### Survey of layer spacing, energy above the bulk, minimum direct gap and electron affinity across sheets that contain tellurium

The table below gives the layer spacing, energy above the bulk, minimum direct gap and electron affinity of 13 sheets that contain tellurium, calculated with rVV10 in the unnamed code.

```
crystal          form  layer spacing (Å)  energy above the bulk (J/m²)  minimum direct gap (eV)  electron affinity (eV)
Al2GaTe3     2 layers              7.562                         0.324                      1.5                   3.750
Sc2TeSe2     3 layers              9.653                         0.334                      1.3                   4.751
Mo5Te2Se8    2 layers              6.721                         0.458                      1.2                   4.049
MoTeSe       3 layers              7.008                         0.442                      1.0                   4.111
SiTe2        2 layers              6.810                         0.373                      1.0                   4.284
WMoTe2S2     2 layers              6.931                         0.427                      1.0                   4.204
ThTe2I2      2 layers              7.229                         0.306                      1.0                   4.603
MoTe4Br      2 layers              6.705                         0.401                      0.9                   4.266
GeSbTe3      2 layers              7.115                         0.409                      0.6                   4.667
SnTe         2 layers              6.488                         0.471                      0.6                   3.822
ThTe3        2 layers             10.435                         0.361                      0.6                   5.168
Bi5SbTe9     2 layers             10.399                         0.423                      0.5                   4.718
BiSb5Te6Se3  2 layers             10.156                         0.412                      0.5                   4.746
```

On balance, a larger layer spacing goes with a larger electron affinity in this set. Al2GaTe3 and SiTe2 illustrate an exception: the layer spacing of Al2GaTe3 (7.562 Å) is larger than that of SiTe2 (6.810 Å), but the electron affinity of Al2GaTe3 (3.750 eV) is smaller than that of SiTe2 (4.284 eV).